### Table of mean nearest-neighbour distance, longitudinal speed of sound, transverse speed of sound and shear modulus: crystals of space group P4mm

Listed below are 8 crystals of space group P4mm with their mean nearest-neighbour distance, longitudinal speed of sound, transverse speed of sound and shear modulus. All values were calculated with SevenNet-l3i5, using SevenNet 0.13.0.

| crystal | mean nearest-neighbour distance (Å) | longitudinal speed of sound (km/s) | transverse speed of sound (km/s) | shear modulus (GPa) |
|---|---|---|---|---|
| FeCoPt6 | 2.7268 | 4.45 | 2.192 | 88.0 |
| Al3NiIrRu | 2.5592 | 5.54 | 2.567 | 59.6 |
| CeYCu4Si2Ge2 | 2.5330 | 4.98 | 2.614 | 46.6 |
| Pd6Si5Ge | 2.4881 | 4.36 | 1.308 | 13.4 |
| Sr2ZrHfO6 | 2.1961 | 6.14 | 3.268 | 65.9 |
| ZnCuSn2O4 | 2.0752 | 4.40 | 2.013 | 22.3 |
| WTeO6 | 1.9062 | 7.21 | 4.331 | 111.6 |
| MoTeO6 | 1.8801 | 7.74 | 4.643 | 100.0 |

As a rule, though with exceptions, a crystal with a higher longitudinal speed of sound here also has a higher transverse speed of sound. Not every pair follows the tendency. Al3NiIrRu has a higher longitudinal speed of sound than CeYCu4Si2Ge2 (5.54 km/s and 4.98 km/s), but its transverse speed of sound is lower (2.567 km/s and 2.614 km/s). The lowest transverse speed of sound is that of Pd6Si5Ge, 1.308 km/s. The highest is that of MoTeO6, 4.643 km/s. The 4 crystals that contain oxygen have a mean transverse speed of sound of 3.564 km/s. The others average 2.170 km/s.